## Calculated values: outward shift of the neighbours and defect formation energy of titanium vacancies

Listed below are the outward shift of the neighbours and defect formation energy of 13 titanium vacancies. All values were calculated with MACE-MPA-0+D3(BJ) in MACE 0.3.16.

```
crystal,crystal structure,defect,mean outward shift of neighbours (Å),defect formation energy (eV)
TiZn,CsCl type,"Ti vacancy, cell of 31 atoms",-0.188,2.1
TiPtSn,half-Heusler,"Ti vacancy, cell of 23 atoms",0.108,3.0
TiGaCl6,–,"Ti vacancy, sheet, cell of 31 atoms",0.246,3.2
TiPtSi,Pnma,"Ti vacancy, cell of 23 atoms",-0.030,3.4
TiO2,C2/m,"Ti vacancy (6-fold site), cell of 35 atoms",0.152,4.4
TiSnSeS3,P3m1,"Ti vacancy, cell of 23 atoms",0.265,6.3
HfTi3O8,P2/m,"Ti vacancy (site 1 of 2), cell of 23 atoms",0.313,13.4
Ba2TiO4,I4/mmm,"Ti vacancy, cell of 34 atoms",0.248,13.6
BaSr2Ti3O9,P-3m1,"Ti vacancy (site 1 of 2), cell of 29 atoms",0.099,14.0
KLaTi2O6,Amm2,"Ti vacancy, cell of 39 atoms",0.075,14.4
MgTi2CdO6,R3,"Ti vacancy (site 2 of 2), cell of 39 atoms",0.222,14.6
ZrTi3O8,Cmmm,"Ti vacancy (site 2 of 2), cell of 23 atoms",0.158,14.8
SrTiO3,Amm2,"Ti vacancy, cell of 29 atoms",0.073,14.8
```

In this set, the outward shift of the neighbours does not follow the defect formation energy in any clear way. Among these crystals, the Ti vacancy in HfTi3O8 has the largest outward shift of the neighbours, at 0.313 Å, and the Ti vacancy in TiZn the smallest outward shift of the neighbours, at -0.188 Å.

All defects are neutral. Their energies are given for exchange of atoms with the pure elements.